**Calculated mean nearest-neighbour distance, layer spacing and band gap of sheets that contain molybdenum**

This entry collects mean nearest-neighbour distance, layer spacing and band gap for 9 sheets that contain molybdenum. The values come from r2SCAN+D3(BJ)-ATM calculations carried out in the unnamed plane-wave code.

| crystal | form | mean nearest-neighbour distance (Å) | layer spacing (Å) | band gap (eV) |
|---|---|---|---|---|
| MoTeSe | 3 layers | 2.59 | 7.03 | 1.14 |
| NbMoSe4 | 2 layers | 2.55 | 6.42 | 0.00 |
| WMoSe4 | 2 layers | 2.53 | 6.60 | 1.40 |
| MoPBr | 2 layers | 2.50 | 6.43 | 0.00 |
| MoSeS | 2 layers | 2.44 | 6.50 | 1.33 |
| MoS2 | 2 layers | 2.40 | 6.24 | 1.27 |
| NbReMoS6 | 3 layers | 2.40 | 6.23 | 0.72 |
| ReMoS4 | 4 layers | 2.38 | 6.19 | 0.00 |
| CdMoTeO6 | 2 layers | 1.86 | 9.05 | 3.49 |

The band gap and the layer spacing tend to go up and down together across the table. The tendency does not hold for MoTeSe and MoSeS. Although MoTeSe has a larger layer spacing (7.03 Å, against 6.50 Å for MoSeS), its band gap of 1.14 eV is smaller than the 1.33 eV of MoSeS. In terms of layer spacing, CdMoTeO6 comes top with 9.05 Å and ReMoS4 bottom with 6.19 Å. The 4 crystals that contain sulfur have a mean layer spacing of 6.29 Å. For the remainder the mean is 7.11 Å.